We calculated the outward shift of the neighbours and maximum shift of a host atom of 7 point defects in crystals that contain germanium. The method was PBEsol, and the program was VASP 6.6.1. The results are in the table.

| crystal | crystal structure | defect | mean outward shift of neighbours (Å) | max. shift of a host atom (Å) |
|---|---|---|---|---|
| Mg2TiGeO6 | R3 | Ti vacancy, cell of 39 atoms | 0.2 | 0.304 |
| Mg2GeSnO6 | R3 | Sn vacancy, cell of 39 atoms | 0.2 | 0.384 |
| Ge2SnS3 | P3m1 | Ge vacancy (site 2 of 2), cell of 23 atoms | 0.1 | 0.254 |
| WMoSi3Ge | P4mm | W-on-Ge antisite, cell of 24 atoms | 0.0 | 0.026 |
| Si5GeSn2 | Cmm2 | Si-on-Ge antisite, cell of 32 atoms | 0.0 | 0.035 |
| Si3Ge2SnN8 | Pm | N vacancy (site 5 of 8), cell of 27 atoms | -0.1 | 0.083 |
| GeSnO4 | Pmn2_1 | O vacancy (next to 2 Ge and 1 Sn), cell of 23 atoms | -0.1 | 0.513 |

The maximum shift of a host atom was largest for the O vacancy in GeSnO4 (0.513 Å) and smallest for the W-on-Ge antisite in WMoSi3Ge (0.026 Å). Maximum shift of a host atom and outward shift of the neighbours showed no clear relation in this table.